Computed Young's modulus, density and bulk modulus of crystals of space group Pmm2 that contain gallium

The table lists the Young's modulus, density and bulk modulus of 12 crystals of space group Pmm2 that contain gallium. All values were calculated with PET-MAD-S 1.6 in UPET.

\begin{tabular}{lrrr}
\hline
crystal & Young's modulus (GPa) & density (g/cm³) & bulk modulus (GPa) \\
\hline
Ga2In2Bi3P & 57 & 6.722 & 42.2 \\
GaAg6Sn & 62 & 9.674 & 78.4 \\
GaIn7As4P4 & 76 & 5.117 & 61.0 \\
Ga2In2SbAs3 & 76 & 5.490 & 54.4 \\
GaIn5SbP5 & 76 & 4.881 & 62.0 \\
AlGa3Sb2As2 & 87 & 5.056 & 57.2 \\
AlGaSbP & 90 & 4.225 & 62.5 \\
AlGa3SbAs3 & 95 & 4.989 & 61.2 \\
AlGa5As4P2 & 106 & 4.647 & 68.3 \\
Zr3Nb3Ga2 & 127 & 7.556 & 106.1 \\
Ga2In2AsN3 & 146 & 6.356 & 121.9 \\
GaBAsP & 182 & 4.632 & 104.4 \\
\hline
\end{tabular}

GaBAsP came out with the highest Young's modulus (182 GPa), while Ga2In2Bi3P had the lowest (57 GPa). Where the bulk modulus was higher, the Young's modulus was mostly higher too. An example that did not follow was GaAg6Sn against AlGa3Sb2As2. The bulk modulus was 78.4 GPa for GaAg6Sn and 57.2 GPa for AlGa3Sb2As2, yet the Young's modulus of GaAg6Sn (62 GPa) was lower than that of AlGa3Sb2As2 (87 GPa).